Listed in this table are 12 crystals that contain hafnium, together with their shear modulus and formation energy. All values were calculated with MACE-MPA-0 using MACE.

| crystal | structure | shear modulus (GPa) | formation energy (eV/atom) |
|---|---|---|---|
| ZrHf2TiN4 | Cm | 133.9 | −1.776 |
| ZrHf4C4N | R3m | 194.1 | −1.195 |
| Hf3CN | R32 | 103.9 | −1.156 |
| Hf3Sn3N8 | Imm2 | 72.5 | −0.709 |
| HfTaSi | Pnma | 100.7 | −0.698 |
| ZrHf2NiSi4 | Pm | 58.6 | −0.614 |
| Hf4AlNi4Sn | P4/m | 56.7 | −0.576 |
| HfNiSi2 | Pmn2_1 | 66.0 | −0.562 |
| HfTi3Si6Ge2 | P2 | 93.9 | −0.473 |
| CaMgHfGe2 | Cmmm | 49.6 | −0.471 |
| HfW3Se8 | P1 | 38.5 | −0.299 |
| MgHfFe2Re2 | Pm | 68.2 | −0.073 |

- Taken as a whole, the table shows a lower formation energy for crystals whose shear modulus is higher.
- The tendency does not hold for HfTi3Si6Ge2 and ZrHf2NiSi4. With a shear modulus of 93.9 GPa, HfTi3Si6Ge2 lies above ZrHf2NiSi4 at 58.6 GPa, yet the formation energy of HfTi3Si6Ge2 is higher, with −0.473 eV/atom against −0.614 eV/atom.
- The highest formation energy in the table belongs to MgHfFe2Re2 (−0.073 eV/atom). The lowest is that of ZrHf2TiN4 (−1.776 eV/atom).